Ionisation energy, band gap and electron affinity of 11 films that contain tellurium, from HSE06 calculations in VASP 6.6.1. Geometries come from a relaxation with PBEsol.

| crystal | crystal structure | film | ionisation energy (eV) | band gap (eV) | electron affinity (eV) |
|---|---|---|---|---|---|
| GeSnTe2(110) | P4/mmm | 12.2 Å | 4.33 | 0.691 | 3.639 |
| Sn2Pb3Te3Se2(010) | Imm2 | 9.4 Å | 4.38 | 0.782 | 3.602 |
| GeSnTeSe(010) | R3m | 8.4 Å | 4.86 | 0.987 | 3.874 |
| Hg2TeSe(110) | – | 9 Å, Te at the surface | 5.23 | 1.172 | 4.054 |
| Al2TeC(11-20) | R3m | 7.2 Å | 5.11 | 1.490 | 3.619 |
| CdHgTeS(11-20) | R3m | 8.7 Å | 5.87 | 1.700 | 4.166 |
| LiInTe2(11-20) | P3m1 | 11.3 Å | 5.90 | 1.709 | 4.187 |
| Zn2CdTe2Se(11-20) | P3m1 | 6.4 Å | 5.91 | 2.498 | 3.416 |
| CdTe(11-20) | wurtzite | 6.9 Å | 5.94 | 2.659 | 3.285 |
| MgTe(11-20) | wurtzite | 16.0 Å | 6.43 | 3.407 | 3.021 |
| TeO2(001) | P4_32_12 | 9.3 Å | 6.10 | 3.702 | 2.394 |

Band gap is largest for TeO2(001) (3.702 eV) and smallest for GeSnTe2(110) (0.691 eV). Ionisation energy and band gap tend to rise together in this table.

For Hg2TeSe(110) the ionisation energy is higher than for Al2TeC(11-20) (5.23 eV, 5.11 eV), but the band gap is smaller (1.172 eV, 1.490 eV). The 3 crystals that contain tin have a mean band gap of 0.820 eV, the others 2.292 eV.